## Change in volume per atom and distance to the site's neighbours of point defects in crystals that contain germanium, calculated

The table gives change in volume per atom and distance to the site's neighbours of 11 point defects in crystals that contain germanium. These are calculated values, obtained with rev-vdW-DF2 in CP2K.

| crystal | crystal structure | defect | change in volume (%) | mean distance to neighbours (Å) |
|---|---|---|---|---|
| GePb | zinc blende | Sb-doped, cell of 32 atoms | 1.8 | 2.9886 |
| Ge2Sb2Te5 | P-3m1 | 25% Sn | -0.7 | 3.1845 |
| Ge3SnSe3S | Pm | 16.7% Sb | 1.6 | 2.9246 |
| SiGe2Sn | P3m1 | 25% Bi | 2.5 | 2.8472 |
| Ge | P6_3/mmc | In-doped, cell of 32 atoms | 1.4 | 2.6040 |
| Ge2TeS | Pm | 12.5% Sb | -0.9 | 2.9371 |
| Ge2BiSbTe5 | R3m | 20% As | -5.7 | 2.8007 |
| Pd2SiGe | Pmn2_1 | 12.5% In | 1.0 | 2.8006 |
| SiGe | R3m | B-doped, cell of 30 atoms | -3.0 | 2.1105 |
| Si3Ge5Sn2 | C2 | Al-doped, cell of 30 atoms | 0.9 | 2.4940 |
| ZnCu2GeTe4 | I-4 | Li-doped, cell of 40 atoms | -0.2 | 2.6740 |

The change in volume per atom of SiGe2Sn with 25% Bi is the largest in the set (2.5 %). The change in volume per atom of Ge2BiSbTe5 with 20% As is the smallest (-5.7 %). There is no clear trend between the change in volume per atom and the distance to the site's neighbours here. Mean change in volume per atom: -1.9 % for the 4 crystals that contain tellurium, 0.9 % for the rest.